## Crystals of space group Pmmm: maximum zone-centre phonon frequency without LO shift, density of states near the Fermi level, mean nearest-neighbour distance and longitudinal speed of sound

This table collects the calculated maximum zone-centre phonon frequency without LO shift, density of states near the Fermi level, mean nearest-neighbour distance and longitudinal speed of sound of 16 crystals of space group Pmmm. All values come from PBEsol calculations carried out in the unnamed code.

<table>
<tr><th>crystal</th><th>max. phonon at Γ, no LO shift (cm⁻¹)</th><th>DOS within 0.2 eV of the Fermi level (states/eV per atom)</th><th>mean nearest-neighbour distance (Å)</th><th>longitudinal speed of sound (km/s)</th></tr>
<tr><td>AgPtW3Mo3</td><td>233.8</td><td>0.67</td><td>2.7792</td><td>5.348</td></tr>
<tr><td>Nb3AgPtW3</td><td>237.4</td><td>0.97</td><td>2.7600</td><td>4.735</td></tr>
<tr><td>Ti2ZnSn</td><td>266.1</td><td>0.76</td><td>2.7577</td><td>5.372</td></tr>
<tr><td>PtIrWMo</td><td>189.7</td><td>0.60</td><td>2.7198</td><td>5.630</td></tr>
<tr><td>NiCuPd4Sn2</td><td>223.1</td><td>0.39</td><td>2.6836</td><td>4.805</td></tr>
<tr><td>TiTaCu2</td><td>270.4</td><td>0.94</td><td>2.6730</td><td>4.798</td></tr>
<tr><td>Ta2CoNi</td><td>228.6</td><td>0.99</td><td>2.6576</td><td>4.649</td></tr>
<tr><td>MnInNiRh</td><td>246.2</td><td>0.41</td><td>2.6548</td><td>5.171</td></tr>
<tr><td>AlIrWMo</td><td>347.0</td><td>0.48</td><td>2.6162</td><td>5.398</td></tr>
<tr><td>TiPtSi2</td><td>375.6</td><td>0.54</td><td>2.5841</td><td>5.134</td></tr>
<tr><td>AlNiCuIr</td><td>373.2</td><td>0.43</td><td>2.5072</td><td>5.341</td></tr>
<tr><td>Al4CoNi2Rh</td><td>414.4</td><td>0.51</td><td>2.4791</td><td>6.675</td></tr>
<tr><td>ZrHf3N4</td><td>542.7</td><td>0.30</td><td>2.2449</td><td>6.401</td></tr>
<tr><td>HfTa3C4</td><td>680.4</td><td>0.32</td><td>2.2245</td><td>6.617</td></tr>
<tr><td>Ta3MoC4</td><td>691.6</td><td>0.39</td><td>2.1986</td><td>6.924</td></tr>
<tr><td>ZrHfTi2N4</td><td>625.4</td><td>0.40</td><td>2.1851</td><td>7.918</td></tr>
</table>

The longitudinal speeds of sound and maximum zone-centre phonon frequencies without LO shift broadly rise together: crystals with a higher longitudinal speed of sound mostly show a higher maximum zone-centre phonon frequency without LO shift. The tendency does not hold for PtIrWMo and TiTaCu2. Here the crystal with the higher longitudinal speed of sound, PtIrWMo (5.630 km/s against 4.798 km/s), has the lower maximum zone-centre phonon frequency without LO shift (189.7 cm⁻¹ against 270.4 cm⁻¹). The longitudinal speed of sound of Al4CoNi2Rh, 6.675 km/s, is close to that of HfTa3C4, 6.617 km/s. Their maximum zone-centre phonon frequencies without LO shift, however, are 414.4 cm⁻¹ and 680.4 cm⁻¹.